Here we look at 7 crystals with the zinc-blende structure. For each one, the table gives the lattice parameter a and minimum direct gap as calculated with PBE using SIESTA.

| crystal | a (Å) | minimum direct gap (eV) |
|---|---|---|
| SiSn | 6.0963 | 0.36 |
| HfC | 5.0451 | 0.28 |
| RbF | 6.2360 | 4.96 |
| GaAs | 5.7882 | 0.18 |
| AgI | 6.7060 | 1.58 |
| ZrC | 5.0938 | 0.55 |
| ZnSe | 5.7939 | 1.23 |

Among these crystals, AgI has the largest lattice parameter a (6.7060 Å). The smallest value, 5.0451 Å, is found for HfC. One trend stands out: when the lattice parameter a is larger, the minimum direct gap is in most cases larger too. Not every pair follows it. Compare SiSn and ZrC: the lattice parameter a of SiSn is 6.0963 Å, that of ZrC is 5.0938 Å, but for the minimum direct gap we find 0.36 eV for SiSn and 0.55 eV for ZrC, so the minimum direct gap of SiSn is smaller.